### Crystals of space group P3 compared by density and mean nearest-neighbour distance

For 6 crystals of space group P3, the density and mean nearest-neighbour distance listed here come from calculations with PET-OMat-S+D3(BJ), carried out in UPET. The mean atomic mass does not come from the calculations at all but simply from the composition in the formula.

| crystal | mean atomic mass (u) | density (g/cm³) | mean nearest-neighbour distance (Å) |
|---|---|---|---|
| Si3GeO8 | 24 | 2.448 | 1.63 |
| Cd6Te4SeS | 108 | 5.616 | 2.68 |
| Al4TeSe2S | 53 | 3.504 | 2.43 |
| TiPbI3Cl3 | 93 | 4.470 | 2.59 |
| Ca3Ag3As2P | 69 | 5.711 | 2.77 |
| AlGaInB3P3N3 | 32 | 4.285 | 1.79 |

There is a general trend linking the two properties. Crystals whose mean nearest-neighbour distance is larger mostly have a density that is higher too. Not every crystal follows suit. Although Al4TeSe2S exceeds AlGaInB3P3N3 in mean nearest-neighbour distance, with 2.43 Å against 1.79 Å, its density of 3.504 g/cm³ is lower than that of AlGaInB3P3N3, which is 4.285 g/cm³. At one end of the range stands Ca3Ag3As2P, whose mean nearest-neighbour distance of 2.77 Å is the largest here. At the other end is Si3GeO8, with 1.63 Å.